For 6 crystals of four elements I calculated the band gaps with PBEsol, using Quantum ESPRESSO, and the following table sets out the results. The mean atomic mass in the table is not a result of the calculations. It follows directly from the formula.

```
crystal      structure  mean atomic mass (u)  band gap (eV)
Li2MoSnO6           R3                 32.45           2.21
CaSiSnO5          C2/c                 33.36           3.43
Y2Sc3GaN6         P3m1                 38.87           0.21
Ca2NbPbO6       P4/mmm                 47.63           0.00
Fe6Si3Ge2Sn       P3m1                 56.94           0.00
ZnCrFeCo         F-43m                 58.04           0.00
```

If I compare two crystals from the table, the one with the larger band gap more often than not has the lower mean atomic mass. Not every pair fits. For CaSiSnO5 and Li2MoSnO6 the band gap is 3.43 eV and 2.21 eV, the mean atomic mass 33.36 u and 32.45 u, so CaSiSnO5 has the higher mean atomic mass in spite of its larger band gap. The mean band gap is 1.88 eV for the 3 crystals that contain oxygen and 0.07 eV for all others.